PBEsol calculations in the unnamed code supply the formation energy and density for the 14 crystals of space group Pmm2 of this table.

```
crystal	formation energy (eV/atom)	density (g/cm³)
Cu3Ag3Sn2	0.029	9.67
AgAuHg2	0.021	15.61
Ni6PdPt	0.008	11.69
Ga2InAuSb4	-0.005	6.51
Ni3Ru5Ge4	-0.095	10.30
In2Co3Pd3Sb2	-0.112	9.57
RbKAg8Te3Se3	-0.268	6.72
Rb2Ag8Te3Se3	-0.273	6.83
Hf2TaMoSi4	-0.384	9.61
Ni2PtSi2Ge	-0.431	9.45
TiNbCN	-0.780	6.57
Cr3MoO12	-1.609	3.36
CrW3O12	-2.009	6.13
HfTi2VO8	-2.895	6.37
```

The density ranges from 3.36 g/cm³ for Cr3MoO12 to 15.61 g/cm³ for AgAuHg2. Crystals with a higher formation energy tend to have a higher density, though not in every case. Compared with Hf2TaMoSi4, Ga2InAuSb4 has the higher formation energy (−0.005 eV/atom against −0.384 eV/atom) and still the lower density (6.51 g/cm³ against 9.61 g/cm³). The 3 crystals that contain oxygen have a mean density of 5.29 g/cm³. The others average 9.32 g/cm³.